Crystals of space group P-4m2 that contain oxygen and their calculated net spin moments per atom

We take 13 crystals of space group P-4m2 that contain oxygen and compare their net spin moments per atom, calculated with r2SCAN using VASP. We used structures already relaxed with PBE+U and did not relax them again. Unlike the other columns, the mean atomic mass is fixed by the formula rather than calculated.

| crystal | net moment per atom (μB) | mean atomic mass (u) |
|---|---|---|
| SrMn4O6 | 0.000 | 36.7 |
| CsMn4O5F | 0.000 | 41.1 |
| ZnCo2Ni9O16 | 0.001 | 34.6 |
| BaMn4O6 | 0.062 | 41.2 |
| Mn8Zn3NiO16 | 0.072 | 33.9 |
| CaCo11O16 | 0.107 | 33.7 |
| Co3Ni9O16 | 0.107 | 34.3 |
| Mn8ZnCo3O16 | 0.107 | 33.5 |
| Cr3CdNi8O16 | 0.714 | 35.5 |
| MnFe8Co3O16 | 0.924 | 33.4 |
| Li3Mn8O16 | 0.999 | 26.5 |
| ZnCr3Fe8O16 | 1.000 | 33.0 |
| ZnFe11O16 | 1.857 | 33.4 |

The mean atomic mass barely separates ZnCr3Fe8O16 (33.0 u) from ZnFe11O16 (33.4 u). The net spin moment per atom does: 1.000 μB against 1.857 μB. Mean atomic mass and net spin moment per atom roughly move against each other: where the mean atomic mass is higher, the net spin moment per atom is mostly smaller. Cr3CdNi8O16 breaks this: its mean atomic mass is higher than that of Mn8Zn3NiO16, 35.5 u against 33.9 u, yet its net spin moment per atom is larger, 0.714 μB against 0.072 μB.